## Calculated defect formation energy, gap between filled and empty levels and outward shift of the neighbours of point defects in crystals that contain oxygen

Calculations with PBEsol in VASP gave the defect formation energy, gap between filled and empty levels and outward shift of the neighbours of the 10 point defects in crystals that contain oxygen shown below.

| crystal | crystal structure | defect | defect formation energy (eV) | gap between filled and empty levels (eV) | mean outward shift of neighbours (Å) |
|---|---|---|---|---|---|
| BaSr2Ti3O9 | P-3m1 | O vacancy (site 1 of 2), cell of 29 atoms | 5.3 | 0.000 | 0.142 |
| Cr2CoO4 | spinel | Cr vacancy, cell of 27 atoms | 2.6 | 0.000 | 0.195 |
| MgZnSiO4 | Imma | Si vacancy, cell of 27 atoms | 13.9 | 0.000 | 0.340 |
| Ba3MgNb2O9 | P-3m1 | Ba vacancy (site 1 of 2), cell of 29 atoms | 9.4 | 0.000 | 0.028 |
| Ga2CdSnO6 | P-3m1 | Sn-on-Ga antisite, cell of 30 atoms | 1.3 | 0.000 | 0.119 |
| CsInO2 | P6_3/mmc | O vacancy, cell of 31 atoms | 4.4 | 0.411 | -0.004 |
| MgZn2O3 | P31m | Mg-on-Zn antisite (site 2 of 2), cell of 36 atoms | -2.4 | 1.507 | -0.011 |
| GaInO3 | R-3 | Ga-on-In antisite, cell of 40 atoms | -0.5 | 1.616 | -0.115 |
| Li2NbBiO6 | R3 | Nb-on-Bi antisite, cell of 40 atoms | -7.3 | 1.813 | -0.118 |
| Mg6SO5 | P2/m | O vacancy (site 2 of 3), cell of 23 atoms | 6.7 | 2.299 | 0.016 |

Crystals with a higher defect formation energy tend to have a larger outward shift of the neighbours as well. An exception is the Ba vacancy in Ba3MgNb2O9. With a higher defect formation energy than the Cr vacancy in Cr2CoO4 (9.4 eV and 2.6 eV), it has the smaller outward shift of the neighbours (0.028 Å and 0.195 Å). Likewise, the defect formation energy of the O vacancy in CsInO2 is higher than that of the Sn-on-Ga antisite in Ga2CdSnO6 (4.4 eV against 1.3 eV), but its outward shift of the neighbours, at -0.004 Å, is smaller than that of the Sn-on-Ga antisite in Ga2CdSnO6 (0.119 Å). Crystals that contain magnesium, 4 in number, show a mean defect formation energy of 6.9 eV, while the others show 1.0 eV. The highest defect formation energy in the table belongs to the Si vacancy in MgZnSiO4 (13.9 eV), the lowest to the Nb-on-Bi antisite in Li2NbBiO6 (-7.3 eV).